Using the unnamed code, the electron–phonon coupling constant and formation energy of 12 crystals of space group P-62m were calculated with PBEsol. The results are tabulated below.

| crystal | electron–phonon coupling λ | formation energy (eV/atom) |
|---|---|---|
| Al2Ni | 0.41 | −0.45 |
| ZrTiSi | 0.21 | −0.86 |
| Zr3Ti3SiGe2 | 0.25 | −0.85 |
| NbMoSi | 0.32 | −0.60 |
| ScNiGe | 0.28 | −0.84 |
| Pt5Mo | 0.55 | −0.19 |
| Ni2Ge | 0.21 | −0.36 |
| Ta2NbN3 | 0.13 | −1.34 |
| Mo6Si2Ge | 0.85 | −0.20 |
| Zr3Al3Ag2Pd | 0.27 | −0.48 |
| Ti6Si2Ge | 0.28 | −0.71 |
| Pd5Mo | 0.39 | −0.08 |

Where the formation energy is higher, the electron–phonon coupling constant is usually larger too. An exception is seen for Ni2Ge and ScNiGe: Ni2Ge has the higher formation energy of the two (−0.36 eV/atom against −0.84 eV/atom), yet its electron–phonon coupling constant is smaller (0.21 against 0.28). Another exception is found for Pd5Mo and Mo6Si2Ge. Although Pd5Mo has the higher formation energy (−0.08 eV/atom against −0.20 eV/atom), its electron–phonon coupling constant of 0.39 is smaller than that of Mo6Si2Ge (0.85). A mean electron–phonon coupling constant of 0.53 is found for the 4 crystals that contain molybdenum. For the others, the mean is 0.26.